The table below lists the elastic constant C12 and lattice parameter a of 8 crystals with the zinc-blende structure, calculated with SevenNet-0 in SevenNet 0.13.0.

| crystal | C12 (GPa) | a (Å) |
|---|---|---|
| ZnO | 118.70 | 4.631 |
| ZnS | 57.90 | 5.451 |
| InP | 40.18 | 5.957 |
| InSb | 31.32 | 6.635 |
| CuSe | 65.52 | 5.505 |
| AlP | 71.95 | 5.504 |
| ScN | 130.70 | 4.897 |
| ZnTe | 36.15 | 6.184 |

The highest elastic constant C12 in the set belongs to ScN (130.70 GPa), and the lowest belongs to InSb (31.32 GPa). There is a broad tendency for the lattice parameter a to move opposite to the elastic constant C12, so that a higher elastic constant C12 mostly comes with a smaller lattice parameter a. Among the crystals that break the pattern are CuSe and ZnS, where a higher elastic constant C12 for CuSe (65.52 GPa against 57.90 GPa) goes with a larger lattice parameter a (5.505 Å against 5.451 Å).